**Calculated mean nearest-neighbour distance and density of crystals of two elements**

The table lists the mean nearest-neighbour distance and density of 14 crystals of two elements, calculated with vdW-DF3-opt1 in Quantum ESPRESSO. The mean atomic mass follows directly from the composition and is not a calculated quantity.

| crystal | mean nearest-neighbour distance (Å) | density (g/cm³) | mean atomic mass (u) |
|---|---|---|---|
| Nb5Mo3 (P4/mmm) | 2.762 | 9.36 | 94.0 |
| Ta5Mo3 (P4/mmm) | 2.757 | 14.83 | 149.1 |
| Sc2Se3 (Pnma) | 2.731 | 5.28 | 65.4 |
| MoGe2 (P6_222) | 2.643 | 8.89 | 80.4 |
| WSi2 (I4/mmm) | 2.601 | 9.76 | 80.0 |
| MoSi2 (P6_222) | 2.566 | 6.24 | 50.7 |
| SiTe2 (Ibam) | 2.549 | 4.77 | 94.4 |
| TiSi2 (Fddd) | 2.534 | 4.11 | 34.7 |
| AlNi (CsCl type) | 2.483 | 6.03 | 42.8 |
| NiGe2 (fluorite) | 2.449 | 7.49 | 68.0 |
| Cu2Se (Pn-3m) | 2.229 | 5.01 | 68.7 |
| HfO2 (Pbca) | 2.045 | 8.96 | 70.2 |
| SiC (wurtzite) | 1.891 | 3.18 | 20.0 |
| SiO2 (Pa-3) | 1.826 | 4.48 | 20.0 |

Across the table, mean atomic mass and density largely rise together. The trend does not hold for SiTe2 compared with NiGe2. With a mean atomic mass of 94.4 u against 68.0 u, SiTe2 still has the lower density, 4.77 g/cm³ against 7.49 g/cm³.

SiTe2 has the heavier atoms but is the less dense of the two, because they take up more room: 32.847 Å³ per atom against 15.079 Å³ for NiGe2. Cu2Se versus MoSi2 is a further counterexample: the mean atomic mass is higher for Cu2Se (68.7 u against 50.7 u), whereas the density is lower for Cu2Se (5.01 g/cm³ against 6.24 g/cm³). Volume per atom: 22.748 Å³ for Cu2Se, 13.491 Å³ for MoSi2. This difference is large enough that Cu2Se is less dense even though its atoms are heavier. Of the entries, 4 contain molybdenum. Their mean density is 9.83 g/cm³, compared with 5.91 g/cm³ for the remainder. In the table, SiC has the lowest density, 3.18 g/cm³, and Ta5Mo3 the highest, 14.83 g/cm³.